Computed volume per atom and shear modulus for crystals of space group R3m that contain sulfur

Calculated volume per atom and shear modulus (method PBEsol, code VASP) are tabulated for 16 crystals of space group R3m that contain sulfur.

| crystal | volume per atom (Å³) | shear modulus (GPa) |
|---|---|---|
| Cd5TeS4 | 26.51 | 13.6 |
| B2CS | 8.93 | 145.5 |
| Zn5SeS4 | 19.85 | 33.0 |
| ZnAlSbS | 24.35 | 27.6 |
| Zn2Cd2TeS3 | 23.93 | 18.5 |
| MgCd3Se3S | 26.82 | 15.7 |
| Cd5Se4S | 27.52 | 15.8 |
| BeCd3SeS3 | 22.85 | 23.0 |
| NbCu3Se3S | 21.39 | 25.8 |
| Zn2HgS3 | 21.18 | 25.2 |
| Li3NbTeS3 | 28.50 | 5.8 |
| Zn4HgS5 | 20.37 | 29.0 |
| ZnCdSeS | 23.50 | 21.6 |
| GeS | 19.33 | 38.6 |
| Cs2CdSeSO6 | 17.93 | 18.4 |
| MgHg3Se2S2 | 26.48 | 15.0 |

Shear modulus and volume per atom mostly move in opposite directions in this set. Compare ZnAlSbS and Cs2CdSeSO6: shear modulus 27.6 GPa and 18.4 GPa, volume per atom 24.35 Å³ and 17.93 Å³. Despite the higher shear modulus, ZnAlSbS has the larger volume per atom. The highest shear modulus belongs to B2CS and the lowest shear modulus to Li3NbTeS3.